Numerical experiment: volume per atom, density and net spin moment per atom of crystals of three elements

In this experiment 11 crystals of three elements were calculated with PBE in the unnamed code, and their volume per atom, density and net spin moment per atom are set out below.

```
crystal	volume per atom (Å³)	density (g/cm³)	net moment per atom (μB)
TiNiO3 (R3c)	10.2	5.0	0.400
VSi3C4 (P3m1)	10.8	3.5	0.074
Al3FeCo4 (Im-3m)	11.6	6.7	0.625
TiVO4 (Cm)	11.8	3.8	0.167
Co2Ir2C (P4/mmm)	11.9	14.4	0.867
Co2NiMo (Pmm2)	11.9	9.5	0.529
CdCu3O4 (P3m1)	12.8	6.0	0.153
MnCo2Pd (P4mm)	12.9	9.0	1.845
FePd6Pt (Cmcm)	15.1	12.3	0.665
VTeO (Cmmm)	16.8	6.4	0.467
VSnS4 (Imma)	22.1	3.7	0.164
```

The net spin moment per atom and the density broadly go together: crystals whose net spin moment per atom is larger mostly have a higher density. A departure from this is found for TiVO4 and CdCu3O4. Although the net spin moment per atom of TiVO4 is larger (0.167 μB versus 0.153 μB), its density is lower (3.8 g/cm³ versus 6.0 g/cm³).

The same holds for MnCo2Pd relative to FePd6Pt. Its net spin moment per atom is larger (1.845 μB against 0.665 μB), while its density is lower (9.0 g/cm³ against 12.3 g/cm³). A mean net spin moment per atom of 0.967 μB is found for the 4 crystals that contain cobalt, and of 0.299 μB for the rest. The largest net spin moment per atom belongs to MnCo2Pd (1.845 μB) and the smallest to VSi3C4 (0.074 μB).